Crystals that contain titanium: calculated bulk modulus and shear modulus

This memo covers 8 crystals that contain titanium. Their bulk modulus and shear modulus come from PET-OMat-S calculations run in UPET 0.3.1 and are given in the table that follows.

```
crystal,structure,bulk modulus (GPa),shear modulus (GPa)
TiNbC2,P4/mmm,268.08,173
ZrTi2MoC4,C2/m,257.49,172
Ti4Ta2CrAlC4,P-6m2,199.81,114
TiNbGe2,Pmmm,133.31,50
Ti3Zn,Pmm2,100.77,22
TiCrSe2,P-3m1,71.60,46
Y3TiCd5Si6,P31m,68.87,37
ZrTiSn2S8,C2/m,37.71,24
```

Of the crystals listed, TiNbC2 has the highest shear modulus (173 GPa) and Ti3Zn has the lowest shear modulus (22 GPa). In most rows, a higher shear modulus is paired with a higher bulk modulus. Treat this as a tendency, not a rule.

Y3TiCd5Si6 and Ti3Zn go against this tendency. The shear modulus of Y3TiCd5Si6 (37 GPa) is higher than that of Ti3Zn (22 GPa), yet its bulk modulus (68.87 GPa) is lower than the bulk modulus of Ti3Zn (100.77 GPa). Averaged over the 3 crystals that contain carbon, the shear modulus is 153 GPa, compared with 36 GPa for the remaining crystals.